Each of the 7 crystals that contain lithium in this table comes with its band gap and effective hole mass, as calculated with PBEsol in Quantum ESPRESSO 7.5. These calculations say nothing about whether each crystal can be made in practice. Some of them exist only on paper.

```
crystal             band gap (eV)  hole mass (mₑ)
Li4ClF3 (Pm-3m)             7.404           1.240
Li7NbO6 (R3)                3.825           1.203
Cs2LiGaCl6 (R-3m)           3.067           1.604
Ca3LiMgB3N6 (R-3m)          2.049           0.783
Li2TaNbO6 (P4/m)            2.042           1.745
LiInCd2Se4 (I-42m)          1.090           0.299
Li3N (P6/mmm)               1.084           1.348
```

Knowing the effective hole mass of a crystal here tells you little about its band gap. Li4ClF3 has the largest band gap in the table, at 7.404 eV, and Li3N the smallest, at 1.084 eV.